### Calculated outward shift of the neighbours and maximum shift of a host atom for aluminium vacancies in crystals that contain arsenic

Each row of the table is one of 10 aluminium vacancies in crystals that contain arsenic. The columns hold outward shift of the neighbours and maximum shift of a host atom. These were obtained from calculations with GFN1-xTB in tblite.

| crystal | crystal structure | defect | mean outward shift of neighbours (Å) | max. shift of a host atom (Å) |
|---|---|---|---|---|
| Al2AsP | P3m1 | Al vacancy (next to 3 As and 1 P), cell of 31 atoms | -0.1 | 0.11 |
| Al3As2P | P3m1 | Al vacancy (next to 3 As and 1 P), cell of 23 atoms | -0.1 | 0.15 |
| Al2Ga3SbAs4 | R3m | Al vacancy (next to 4 As), cell of 29 atoms | -0.1 | 0.29 |
| Al2GaBAs4 | Cm | Al vacancy (site 1 of 2), cell of 31 atoms | -0.2 | 0.53 |
| Al2Ga2As3P | Cm | Al vacancy (next to 4 As), cell of 31 atoms | -0.1 | 0.16 |
| GaAlAs2 | Cm | Al vacancy (site 2 of 3), cell of 23 atoms | -0.1 | 0.17 |
| Al6GaAs6P | Cm | Al vacancy (site 6 of 6), cell of 27 atoms | -0.1 | 0.19 |
| Al3Ga4As7 | Cm | Al vacancy (site 1 of 3), cell of 27 atoms | -0.1 | 0.19 |
| AlGa2As3 | Pm | Al vacancy (site 2 of 2), cell of 23 atoms | -0.1 | 0.10 |
| Al8AsP7 | Pmm2 | Al vacancy (site 5 of 6), cell of 31 atoms | 0.4 | 0.78 |

The maximum shift of a host atom is largest for the Al vacancy in Al8AsP7 (0.78 Å) and smallest for the Al vacancy in AlGa2As3 (0.10 Å). No clear tendency links the maximum shift of a host atom to the outward shift of the neighbours in these data.